# Values of lattice parameter a, Debye temperature and elastic constant C11 for a set of crystals of space group I-4 that contain tellurium

Here are 13 crystals of space group I-4 that contain tellurium with their lattice parameter a, Debye temperature and elastic constant C11, calculated with PET-OMAD-S using UPET.

```
crystal      a (Å)  elastic Debye temperature (K)  C11 (GPa)
GaCu2BTe4   5.8186                          252.3      91.18
ZnAl2Te4    5.9573                          214.4      49.05
ZnGa2Te4    5.9256                          202.4      49.64
Al2CdTe4    6.1324                          195.9      42.42
ZnGaInTe4   5.9716                          192.4      54.37
AlGaCdTe4   6.1087                          185.1      41.38
Ga2CdTe4    6.0940                          183.6      42.25
Al2HgTe4    6.1261                          182.3      41.95
ZnAg2GeTe4  6.2759                          178.0      61.39
GaInCdTe4   6.1213                          174.1      38.44
In2CdTe4    6.2317                          155.1      35.44
In2HgTe4    6.2359                          148.5      32.02
Tl2CdTe4    6.2241                          141.4      35.59
```

Of all the crystals here, GaCu2BTe4 has the highest Debye temperature (252.3 K) and Tl2CdTe4 the lowest (141.4 K). Broadly speaking, a crystal with a higher Debye temperature has a smaller lattice parameter a, but the pattern is not strict.

Against this, Al2CdTe4 has a higher Debye temperature than Ga2CdTe4 (195.9 K against 183.6 K), while its lattice parameter a is larger: 6.1324 Å against 6.0940 Å. Averaged over the 4 crystals that contain indium, the Debye temperature comes to 167.5 K. For the rest it is 192.8 K. Down the group, the Debye temperature decreases step by step: Al2CdTe4 195.9 K, Ga2CdTe4 183.6 K, In2CdTe4 155.1 K, Tl2CdTe4 141.4 K.